## Calculated band gap and lattice parameter a across crystals of space group P-4m2 that contain nitrogen

For 7 crystals of space group P-4m2 that contain nitrogen, we calculate the band gap and lattice parameter a with WC, running the calculations in Quantum ESPRESSO 7.5, and collect the results in the table below.

\begin{tabular}{lrr}
\hline
crystal & band gap (eV) & a (Å) \\
\hline
GaAlN2 & 2.700 & 3.15 \\
B2PN & 0.327 & 2.89 \\
GaInN2 & 0.220 & 3.34 \\
GaSbN2 & 0.000 & 3.35 \\
B2SbN & 0.000 & 2.72 \\
TiAlN2 & 0.000 & 3.17 \\
B2AsN & 0.000 & 2.98 \\
\hline
\end{tabular}

This set of crystals reveals no clear connection between the lattice parameter a and the band gap. The series B2PN 2.89 Å, B2AsN 2.98 Å, B2SbN 2.72 Å shows no steady trend in the lattice parameter a down the group. Band gaps from WC usually come out smaller than measured ones.